In this table you will find 12 sheets that contain sulfur. I computed their electron affinity and band gap with HSE06@PBE, running GPAW 26.7.0. The geometries used here come from an earlier relaxation with PBE+D3(BJ), which is a different method.

| crystal | form | electron affinity (eV) | band gap (eV) |
|---|---|---|---|
| ZrHfSeS3 | 2 layers | 4.84 | 1.63 |
| Hf3Se5S | 2 layers | 4.71 | 1.27 |
| SnP2S6 | 2 layers | 4.73 | 2.12 |
| GeS2 | 2 layers | 3.99 | 2.34 |
| ZrSn3S8 | 2 layers | 5.47 | 1.75 |
| WS2 | parallel, S over S | 3.52 | 2.21 |
| Sb4Se5S | 2 layers | 4.05 | 1.34 |
| SnS2 | parallel, S over S | 5.02 | 2.28 |
| CaBiS2F | single layer | 3.99 | 1.15 |
| HfS2 | 5 layers | 4.86 | 1.91 |
| AsPS3 | single layer | 3.38 | 3.01 |
| Pd3P2S8 | 3 layers | 4.50 | 2.63 |

- If we sort the table by band gap, CaBiS2F comes at one end with 1.15 eV and AsPS3 at the other with 3.01 eV.
- If there is a connection between electron affinity and band gap in these crystals, the table does not show it clearly.
- The 3 crystals that contain phosphorus have a mean band gap of 2.59 eV, the others one of 1.76 eV.